Below are 6 crystals that contain tin with their maximum zone-centre phonon frequency without LO shift, static permittivity and minimum direct gap, each calculated with PBE using Quantum ESPRESSO 7.5.

| crystal | max. phonon at Γ, no LO shift (cm⁻¹) | static relative permittivity | minimum direct gap (eV) |
|---|---|---|---|
| SnCO4 (I-4) | 940.7 | 8 | 3.242 |
| SiSnC2 (P-4m2) | 691.3 | 12 | 2.020 |
| Mg2SiSnN4 (I-4) | 751.4 | 10 | 2.351 |
| BaSnF6 (R-3) | 563.1 | 5 | 5.573 |
| ZnSnCl6 (R-3) | 288.2 | 23 | 1.718 |
| Cs2SnCl6 (Fm-3m) | 279.7 | 7 | 2.643 |

Minimum direct gap and static permittivity mostly move in opposite directions here. Compare SnCO4 and Cs2SnCl6: the minimum direct gap is 3.242 eV against 2.643 eV, the static permittivity 8 against 7, so SnCO4 combines a larger minimum direct gap with a static permittivity that is higher. BaSnF6 has the largest minimum direct gap in the table (5.573 eV), and ZnSnCl6 has the smallest (1.718 eV).